Below are the bulk modulus, formation energy, elastic constant C44 and volume per atom of 11 crystals of three elements. They were calculated, not measured. The method was MACE-MPA-0, and the program was MACE 0.3.16.

| crystal | bulk modulus (GPa) | formation energy (eV/atom) | C44 (GPa) | volume per atom (Å³) |
|---|---|---|---|---|
| TaNbCo6 (P4/mmm) | 237.7 | -0.1966 | 147 | 12.18 |
| TiNiSi2 (P4/mmm) | 187.2 | -0.5433 | 70 | 12.54 |
| YNbC2 (R-3m) | 205.9 | -0.4670 | 122 | 13.36 |
| Sr2TiO4 (I4/mmm) | 120.2 | -3.1906 | 65 | 14.00 |
| TaAl2Cu (I-4m2) | 152.8 | -0.1506 | 71 | 15.30 |
| MnCuS2 (R-3m) | 62.8 | -0.4052 | 21 | 16.68 |
| Ba3AlO5 (I4/mcm) | 67.5 | -2.7168 | 9 | 17.70 |
| BaAl2P2 (P6_3/mmc) | 66.9 | -0.6581 | 48 | 24.28 |
| CdPb2S3 (P-3m1) | 56.3 | -0.5225 | 27 | 24.79 |
| LiInTe2 (R3m) | 22.5 | -0.6030 | 9 | 33.40 |
| Ba3Te2Se (P-6m2) | 30.3 | -1.8337 | 19 | 42.02 |

In most pairs of crystals, the one with the higher elastic constant C44 also has the higher bulk modulus. CdPb2S3 does not fit this pattern when set beside Ba3AlO5. Its elastic constant C44 is higher, 27 GPa against 9 GPa. Its bulk modulus is lower, 56.3 GPa against 67.5 GPa. Taken together, the 3 crystals that contain barium average 25 GPa in elastic constant C44. The remaining crystals average 66 GPa.